Calculations with LDA in SIESTA 5.4.2 gave the formation energies of the 14 crystals of space group R3m shown below. The mean atomic mass follows directly from each formula and is not a calculated quantity.

```
crystal	formation energy (eV/atom)	mean atomic mass (u)
Hg2AsI	-0.1651	150.75
InAgAu	-0.0137	139.89
Ge2BiSb3Te8	-0.1312	124.31
SnPbSeS	-0.3229	109.24
Sb2TeSe2	-0.2392	105.81
ZnCdSe2	-0.5239	83.93
Ga5As4N	-0.2490	66.23
Al2TeSe	-0.5094	65.13
VGeSnC	0.4324	63.57
ScBiO3	-2.7026	60.39
Zr3CN	-1.4009	59.94
TiSeS	-1.2305	52.97
TaVWMoO11	-2.5433	45.84
Sc4GaN5	-1.8784	31.96
```

No crystal in the table exceeds the formation energy of VGeSnC, which is 0.4324 eV/atom. None falls below that of ScBiO3, which is −2.7026 eV/atom. The formation energy and the mean atomic mass broadly increase together across the table. The trend does not hold for VGeSnC against SnPbSeS. Although VGeSnC has a higher formation energy, 0.4324 eV/atom compared with −0.3229 eV/atom, its mean atomic mass of 63.57 u is lower than the 109.24 u of SnPbSeS.